## Computed Poisson's ratio, elastic constant C11, density and Debye temperature of crystals of space group R3

For 9 crystals of space group R3 I calculated the Poisson's ratio, elastic constant C11, density and Debye temperature with MACE-MPA-0, running the calculations in MACE. The results are in the table that follows.

| crystal | Poisson's ratio | C11 (GPa) | density (g/cm³) | elastic Debye temperature (K) |
|---|---|---|---|---|
| ScGaO3 | 0.282 | 296.28 | 4.724 | 575.15 |
| AlGa2InO6 | 0.302 | 335.47 | 6.050 | 567.46 |
| MgSc2HfO6 | 0.282 | 280.47 | 5.438 | 551.96 |
| Li2TiWO6 | 0.252 | 195.32 | 5.380 | 509.60 |
| LaY2ScO6 | 0.298 | 242.56 | 5.199 | 462.39 |
| Mn3FeGe4 | 0.229 | 203.47 | 7.944 | 416.59 |
| AlInSn2O6 | 0.348 | 221.71 | 6.186 | 395.30 |
| NiSiBi2O6 | 0.281 | 244.76 | 8.598 | 394.65 |
| ScAl2GaSe6 | 0.328 | 102.68 | 4.841 | 272.03 |

The Debye temperature ranges from 272.03 K for ScAl2GaSe6 to 575.15 K for ScGaO3. Crystals with a higher elastic constant C11 mostly have a higher Debye temperature as well. The tendency does not hold for NiSiBi2O6 and Li2TiWO6. The elastic constant C11 of NiSiBi2O6 is 244.76 GPa and that of Li2TiWO6 is 195.32 GPa, but the Debye temperature of NiSiBi2O6, 394.65 K, is lower than the 509.60 K of Li2TiWO6.